Crystals of space group Im-3, calculated volume per atom, density and formation energy

Calculated values (PBEsol, Quantum ESPRESSO) of the volume per atom, density and formation energy are tabulated for 12 crystals of space group Im-3.

```
crystal,volume per atom (Å³),density (g/cm³),formation energy (eV/atom)
MnAl12,15.698,3.082,-0.104
Al12W,16.439,3.944,-0.077
NiP3,14.476,4.348,-0.398
SrMn7O12,9.949,5.543,-1.885
Ti4Zn3SnO12,10.383,5.584,-2.393
SrCu7O12,9.534,6.309,-0.767
NiAs3,17.855,6.591,-0.201
Ca3Hf4SnO12,12.957,7.336,-3.238
NiSb3,23.626,7.450,-0.153
LaFe4Sb12,21.872,8.143,-0.268
Hf4Zn3SnO12,11.853,8.551,-2.646
Ag12W,17.232,10.958,0.329
```

The volume per atom ranges from 9.534 Å³ for SrCu7O12 to 23.626 Å³ for NiSb3. A larger volume per atom tends to go with a higher formation energy, though not in every case.

Ca3Hf4SnO12 and SrCu7O12 run against this. Ca3Hf4SnO12 has the larger volume per atom (12.957 Å³ against 9.534 Å³), but its formation energy, −3.238 eV/atom, is lower than the −0.767 eV/atom of SrCu7O12. Mean volume per atom: 10.935 Å³ for the 5 crystals that contain oxygen, 18.171 Å³ for all others.